## Results for crystals that contain phosphorus: volume per atom, density and formation energy

Calculations with PBEsol in VASP 6.6.1 were made for 14 crystals that contain phosphorus, and the volume per atom, density and formation energy obtained from them are listed below. The mean atomic mass was not a result of the calculations. It followed directly from the formula.

| crystal | volume per atom (Å³) | density (g/cm³) | mean atomic mass (u) | formation energy (eV/atom) |
|---|---|---|---|---|
| In3BP4 (P-43m) | 21.2 | 4.7 | 59.9 | -0.06 |
| V3Al3P8 (P-6) | 19.5 | 2.9 | 34.4 | -0.07 |
| Ga5InSb5P (Pmm2) | 28.0 | 5.5 | 91.9 | -0.11 |
| In7As2P5 (R3m) | 26.2 | 5.0 | 79.2 | -0.19 |
| Cu3PS4 (P2_1) | 17.3 | 4.2 | 43.7 | -0.21 |
| AlIn3As2P2 (Cmm2) | 25.3 | 4.8 | 72.9 | -0.26 |
| AlGa7SbAs5P2 (Pm) | 22.7 | 4.9 | 67.1 | -0.30 |
| Na3Li3P2 (Pmmm) | 25.4 | 1.2 | 19.0 | -0.34 |
| Al2Ga6As7P (P3m1) | 22.4 | 4.8 | 64.2 | -0.34 |
| Na2Co3P2Cl2 (C2/c) | 16.7 | 3.9 | 39.5 | -0.42 |
| Na2PClO8 (P3) | 25.9 | 1.3 | 20.0 | -1.05 |
| Y2PICl2 (Pmmm) | 28.3 | 4.0 | 67.8 | -1.58 |
| LiMnPO4 (P-42_1m) | 12.5 | 3.0 | 22.4 | -2.11 |
| Al4As3PO16 (I-4) | 16.3 | 2.6 | 25.8 | -2.20 |

Where the mean atomic mass was higher, the density was mostly higher too. This did not hold for Y2PICl2 and In3BP4. The mean atomic mass of Y2PICl2 was higher (67.8 u against 59.9 u), while its density was lower (4.0 g/cm³ against 4.7 g/cm³). Y2PICl2 turned out less dense than In3BP4 despite its heavier atoms, because they took up more room. The volumes per atom were 28.3 Å³ and 21.2 Å³, and since density is mass over volume per atom, this accounted for the result. Splitting the table into the 3 crystals that contain sodium and the rest gave mean values of the density of 2.1 g/cm³ and 4.2 g/cm³, respectively.